11 films that contain oxygen listed. Their electron affinity and minimum direct gap were calculated with PBE+D3(BJ), run in SIESTA. Crystal structures: relaxed with PBE first. The values here were calculated on those.

| crystal | crystal structure | film | electron affinity (eV) | minimum direct gap (eV) |
|---|---|---|---|---|
| LaAgO2(11-20) | P6_3/mmc | 7.7 Å | 1.567 | 2.540 |
| LaLuO3(001) | Pnma | 5.8 Å | 1.821 | 3.255 |
| Mg3ZnO4(11-20) | R-3m | 7.6 Å | 2.990 | 1.317 |
| Mg2ZnCdO4(11-20) | R3m | 4.7 Å | 3.877 | 1.151 |
| MgAlInO4(11-20) | R3m | 5.0 Å | 3.881 | 1.607 |
| AlGaCu2O4(11-20) | P-3m1 | 5.9 Å | 3.924 | 1.077 |
| SiGeO4(100) | P2_1 | 4.4 Å | 4.023 | 4.278 |
| CdSO4(100) | Pmn2_1 | 9.9 Å | 4.644 | 3.002 |
| SiGeN2O(010) | Cm | 9.0 Å | 4.733 | 1.768 |
| Ga2O3(110) | C2/m | 12.0 Å | 4.969 | 1.800 |
| GeO2(100) | rutile | 11.2 Å | 6.471 | 1.580 |

The electron affinity of GeO2(100) is the largest here, 6.471 eV. That of LaAgO2(11-20) is the smallest, 1.567 eV. Electron affinity and minimum direct gap do not follow each other here in any clear way. The 3 crystals that contain germanium average 5.076 eV in electron affinity. The others average 3.459 eV.